### Crystals that contain strontium compared by volume per atom and band gap

We take 15 crystals that contain strontium and compare their volume per atom and band gap, calculated with PBE using VASP 6.6.1. No calculation is needed for the mean atomic mass, since the formula fixes it.

```json
[
  {"crystal": "SrLaI4", "structure": "C2/c", "volume per atom (Å³)": 40.342, "mean atomic mass (u)": 122.36, "band gap (eV)": 0.000},
  {"crystal": "Rb5Sr2As3", "structure": "I4/mmm", "volume per atom (Å³)": 40.306, "mean atomic mass (u)": 82.73, "band gap (eV)": 0.000},
  {"crystal": "Sr3Hf3Al2C2", "structure": "P-4m2", "volume per atom (Å³)": 22.846, "mean atomic mass (u)": 87.63, "band gap (eV)": 0.000},
  {"crystal": "BaSr3Cl4F4", "structure": "I4mm", "volume per atom (Å³)": 21.375, "mean atomic mass (u)": 51.50, "band gap (eV)": 5.759},
  {"crystal": "Sr2Pd4SbAs2P", "structure": "P4mm", "volume per atom (Å³)": 20.719, "mean atomic mass (u)": 90.35, "band gap (eV)": 0.000},
  {"crystal": "Sr2TaS2O2", "structure": "Imm2", "volume per atom (Å³)": 19.961, "mean atomic mass (u)": 64.62, "band gap (eV)": 0.000},
  {"crystal": "SrHfRu2Ge2", "structure": "Pmn2_1", "volume per atom (Å³)": 19.520, "mean atomic mass (u)": 102.25, "band gap (eV)": 0.000},
  {"crystal": "SrPd2AsP", "structure": "I4mm", "volume per atom (Å³)": 19.156, "mean atomic mass (u)": 81.27, "band gap (eV)": 0.000},
  {"crystal": "Na2Sr6BiSbO12", "structure": "R-3", "volume per atom (Å³)": 15.439, "mean atomic mass (u)": 49.75, "band gap (eV)": 1.977},
  {"crystal": "BaSrPtO4", "structure": "I4mm", "volume per atom (Å³)": 15.308, "mean atomic mass (u)": 69.15, "band gap (eV)": 0.000},
  {"crystal": "SrCu2O2", "structure": "I4_1/amd", "volume per atom (Å³)": 15.198, "mean atomic mass (u)": 49.34, "band gap (eV)": 1.777},
  {"crystal": "SrLaScO4", "structure": "I4mm", "volume per atom (Å³)": 14.915, "mean atomic mass (u)": 47.93, "band gap (eV)": 3.354},
  {"crystal": "BaSr3Hf4O12", "structure": "Im-3m", "volume per atom (Å³)": 14.315, "mean atomic mass (u)": 65.31, "band gap (eV)": 3.699},
  {"crystal": "Sr2TlCuO5", "structure": "P4/mmm", "volume per atom (Å³)": 14.159, "mean atomic mass (u)": 58.13, "band gap (eV)": 0.000},
  {"crystal": "SrCu3Ru4O12", "structure": "Im-3", "volume per atom (Å³)": 10.557, "mean atomic mass (u)": 43.73, "band gap (eV)": 0.000}
]
```

The largest volume per atom belongs to SrLaI4, at 40.342 Å³, and the smallest volume per atom to SrCu3Ru4O12, at 10.557 Å³. A higher mean atomic mass usually comes with a larger volume per atom here, with some exceptions. SrPd2AsP breaks this: its mean atomic mass is higher than that of BaSr3Cl4F4, 81.27 u against 51.50 u, yet its volume per atom is smaller, 19.156 Å³ against 21.375 Å³. The same thing happens with BaSr3Hf4O12 and Na2Sr6BiSbO12. BaSr3Hf4O12 has the higher mean atomic mass of the two, 65.31 u compared with 49.75 u, and still its volume per atom of 14.315 Å³ is smaller than that of Na2Sr6BiSbO12, which is 15.439 Å³. Split the table: the 8 crystals that contain oxygen average 14.982 Å³ in volume per atom, the remaining ones 26.323 Å³. With PBE, volumes tend to be slightly too large, which makes the densities slightly too low. These results do not settle whether every crystal here can be made. Some of them are only known on paper.